For 10 crystals of space group Pm-3m, I calculated the formation energy, density and volume per atom with LDA in GPAW. The results are in the table below. The mean atomic mass is simply derived from the formula and is not a calculated result.

| crystal | formation energy (eV/atom) | mean atomic mass (u) | density (g/cm³) | volume per atom (Å³) |
|---|---|---|---|---|
| AlFe3H | −0.25 | 39 | 7.0 | 9.27 |
| Fe3RhN | −0.19 | 57 | 9.3 | 10.21 |
| Zr3NbC4 | −0.89 | 52 | 7.2 | 11.96 |
| Ti4O | −1.30 | 41 | 5.1 | 13.49 |
| Ti3NiSi8 | −0.19 | 36 | 3.7 | 15.82 |
| Sc3AlN | −1.28 | 35 | 3.6 | 16.19 |
| Sc3AgN | −1.09 | 51 | 5.3 | 16.21 |
| Mg3PbS4 | −1.21 | 51 | 4.4 | 19.40 |
| Sc4SbAs3 | −1.31 | 66 | 5.4 | 20.37 |
| Y4P3S | −1.93 | 60 | 4.7 | 21.01 |

There is a general tendency for the volume per atom to be smaller where the formation energy is higher. An exception can be seen in Sc3AgN, whose formation energy (−1.09 eV/atom) is higher than that of Ti4O (−1.30 eV/atom), while its volume per atom (16.21 Å³) is larger than that of Ti4O (13.49 Å³). In the table, Y4P3S has the largest volume per atom and AlFe3H the smallest volume per atom, with values of 21.01 Å³ and 9.27 Å³ respectively. For Ti4O and Sc4SbAs3, the formation energy hardly differs (−1.30 eV/atom against −1.31 eV/atom), while the volume per atom differs clearly (13.49 Å³ against 20.37 Å³). As a rule, LDA underestimates volumes a little, so the densities it gives are slightly above the measured values.